Calculated substitution energy and density of states near the Fermi level for point defects in crystals that contain indium

We calculated substitution energy and density of states near the Fermi level for 14 point defects in crystals that contain indium. The method was r2SCAN, and the program was VASP.

| crystal | crystal structure | defect | substitution energy (eV) | DOS within 0.4 eV of the Fermi level (states/eV per atom) |
|---|---|---|---|---|
| In3Au4Sn3 | P3m1 | Cu-doped, cell of 30 atoms | 0.559 | 0.342 |
| InAgSe2 | R-3m | Zn-doped, cell of 28 atoms | 0.862 | 0.357 |
| In2Au | antifluorite | Li-doped, cell of 24 atoms | 0.648 | 0.310 |
| Hf2InN | P6_3/mmc | Zr-doped, cell of 32 atoms | −0.146 | 0.337 |
| Ga3In5Ir4 | P-43m | Ge-doped, cell of 24 atoms | 0.339 | 0.440 |
| In3Au2Sn | R3m | Bi-doped, cell of 24 atoms | 0.361 | 0.344 |
| Ti2In5 | P4/mbm | Zr-doped, cell of 28 atoms | −0.373 | 0.619 |
| In2Pt8As | P4/mmm | Ga-doped, cell of 44 atoms | 0.092 | 0.441 |
| AlInSbN | R3m | S-doped, cell of 28 atoms | −2.257 | 0.169 |
| Sc3InO | Pm-3m | P-doped, cell of 35 atoms | 4.070 | 0.679 |
| GaInAsN | P3m1 | Cd-doped, cell of 36 atoms | 0.567 | 0.110 |
| GaInTe2 | R-3m | Ge-doped, cell of 28 atoms | 0.500 | 0.399 |
| InB2As2P | P3m1 | Si-doped, cell of 24 atoms | 0.697 | 0.185 |
| AgInTe2 | R-3m | Zn-doped, cell of 28 atoms | 0.694 | 0.454 |

Knowing the density of states near the Fermi level of a crystal here says little about its substitution energy. The defect energies refer to the pure elements as the source and sink of atoms. The defects carry no charge.